A survey of crystals of three elements: computed effective electron mass and minimum direct gap

Gathered in the table are 15 crystals of three elements, together with their effective electron mass and minimum direct gap as calculated with VASP using r2SCAN. The mean atomic mass given in the table is not a calculated result but follows directly from the chemical formula.

| crystal | electron mass (mₑ) | mean atomic mass (u) | minimum direct gap (eV) |
|---|---|---|---|
| MgZnSe2 (I-42d) | 0.2 | 61.9 | 2.59 |
| Ge3SnO8 (P2/m) | 0.2 | 38.7 | 2.01 |
| SiGe5N8 (I-4) | 0.3 | 35.9 | 2.84 |
| B3Sb2As (P3m1) | 0.3 | 58.5 | 1.17 |
| Mg5ZnO6 (Cmmm) | 0.4 | 23.6 | 4.75 |
| Ca2TaN3 (C2/m) | 0.4 | 50.5 | 1.74 |
| Ca2SnO4 (Pbam) | 0.4 | 37.6 | 3.47 |
| MgSiO3 (R-3c) | 0.4 | 20.1 | 4.72 |
| LaAuSe2 (Pnnm) | 0.4 | 123.5 | 1.93 |
| LiBiO2 (R-3m) | 0.4 | 62.0 | 1.86 |
| InBO3 (R-3c) | 0.4 | 34.7 | 4.02 |
| K2CO3 (P6_3/mmc) | 0.6 | 23.0 | 4.11 |
| HfGeN2 (C2/m) | 0.6 | 69.8 | 1.47 |
| HfSi3O8 (P-4m2) | 0.7 | 32.6 | 5.29 |
| LuAlO3 (Imma) | 0.7 | 50.0 | 5.18 |

At one end of the range of minimum direct gaps stands HfSi3O8 with 5.29 eV, at the other B3Sb2As with 1.17 eV. In most of these crystals a higher mean atomic mass is matched by a smaller minimum direct gap, although this holds as a tendency rather than a rule. One departure from the trend concerns LaAuSe2 and B3Sb2As. Although the mean atomic mass of LaAuSe2 is higher, at 123.5 u compared with 58.5 u, its minimum direct gap is larger, 1.93 eV against 1.17 eV. For the 9 crystals that contain oxygen, the mean minimum direct gap comes to 3.93 eV, and for the remaining crystals to 1.96 eV. Ca2TaN3 and LuAlO3 have nearly the same mean atomic mass, 50.5 u and 50.0 u, but clearly different minimum direct gaps, 1.74 eV and 5.18 eV.